The table lists 9 films that contain oxygen. For each, it gives the surface energy and mean nearest-neighbour distance. The values were calculated with MACE-MPA-0 in MACE 0.3.16.

| crystal | crystal structure | film | surface energy (J/m²) | mean nearest-neighbour distance (Å) |
|---|---|---|---|---|
| Au2O3(010) | Fdd2 | 12.8 Å | 0.96 | 2.00 |
| BaCaZr2O6(100) | Imm2 | 5.8 Å | 0.83 | 2.10 |
| MgO(001) | rock salt | 12.6 Å | 0.70 | 2.12 |
| La2LuYO6(11-20) | P3m1 | 3.8 Å | 0.98 | 2.18 |
| BaLa2ZrO6(001) | P2_1/c | 9.0 Å | 0.66 | 2.15 |
| YZnPO(11-20) | R-3m | 9.6 Å | 0.93 | 2.30 |
| Y2O3(010) | Pccn | 18.2 Å | 0.51 | 2.19 |
| GdScO3(100) | Pnma | 11.5 Å | 1.20 | 2.11 |
| Mg2Sc6O(111) | Fm-3m | 5.2 Å | 1.17 | 2.44 |

No clear pattern connected surface energy with mean nearest-neighbour distance among these crystals. Of all the crystals, GdScO3(100) reached the highest surface energy: 1.20 J/m². Y2O3(010) had the lowest surface energy: 0.51 J/m².